**Mean nearest-neighbour distance and surface energy of films with (100) faces**

The table lists the mean nearest-neighbour distance and surface energy of 9 films with (100) faces, calculated with MACE-MPA-0 in MACE 0.3.16.

```
crystal        crystal structure    film  mean nearest-neighbour distance (Å)  surface energy (J/m²)
Al2Cd(100)                  Immm  13.0 Å                                 2.78                   0.58
TiO2(100)               P4_2/mnm  11.5 Å                                 1.89                   0.60
NaAlGe(100)               P4/nmm   6.3 Å                                 2.74                   0.62
SrPd2As2(100)             I4/mmm   6.5 Å                                 2.66                   0.75
YPd2Ge2(100)              I4/mmm   8.4 Å                                 2.61                   1.15
Al4CuRu(100)                I422   8.9 Å                                 2.50                   1.59
TiAl3(100)                I4/mmm   5.8 Å                                 2.70                   1.74
ReMo4(100)                  C2/m   6.4 Å                                 2.60                   3.00
TaW(100)                    Cmmm   6.5 Å                                 2.72                   3.36
```

Across this table, surface energy and mean nearest-neighbour distance are not clearly related. The mean nearest-neighbour distance hardly differs between NaAlGe(100) (2.74 Å) and TaW(100) (2.72 Å), while the surface energy does (0.62 J/m² against 3.36 J/m²). The surface energy is highest for TaW(100) and lowest for Al2Cd(100), at 3.36 J/m² and 0.58 J/m².